Calculated maximum shift of a host atom and outward shift of the neighbours for point defects in crystals that contain aluminium

This section reports calculated maximum shift of a host atom and outward shift of the neighbours for 9 point defects in crystals that contain aluminium. All values come from PET-MAD-S 1.6 calculations carried out in UPET 0.3.1.

| crystal | crystal structure | defect | max. shift of a host atom (Å) | mean outward shift of neighbours (Å) |
|---|---|---|---|---|
| Al6Cu5Rh | Pmmm | Al-on-Cu antisite (next to 8 Al, 5 Cu and 1 Rh), cell of 24 atoms | 0.214 | 0.036 |
| Al3Pt2 | P-3m1 | Al vacancy (11-fold site), −0.8% biaxial strain in the (0001) plane, cell of 44 atoms | 0.168 | -0.042 |
| Al3InSb2AsP | Pmm2 | Al-on-In antisite, cell of 32 atoms | 0.147 | -0.144 |
| AlGa5As6 | Cm | As-on-Ga antisite (site 2 of 5), cell of 24 atoms | 0.118 | 0.091 |
| YScAlN3 | P3m1 | Al-on-Sc antisite, cell of 24 atoms | 0.116 | -0.081 |
| MgAl3 | Cmmm | Al vacancy (next to 8 Al and 4 Mg), cell of 31 atoms | 0.079 | -0.021 |
| Al6Cu5Ir | Pmmm | Cu vacancy (next to 8 Al), cell of 23 atoms | 0.077 | -0.076 |
| Al5GaAs3P3 | P3m1 | P-on-Ga antisite, cell of 48 atoms | 0.060 | -0.013 |
| ScAlAg2 | Heusler | Al vacancy, cell of 31 atoms | 0.019 | -0.019 |

No clear relationship between the maximum shift of a host atom and the outward shift of the neighbours emerges from this table. Although the maximum shift of a host atom of the As-on-Ga antisite in AlGa5As6 (0.118 Å) is close to that of the Al-on-Sc antisite in YScAlN3 (0.116 Å), their outward shifts of the neighbours differ markedly: 0.091 Å against -0.081 Å. The maximum shift of a host atom ranges from 0.019 Å for the Al vacancy in ScAlAg2 up to 0.214 Å for the Al-on-Cu antisite in Al6Cu5Rh.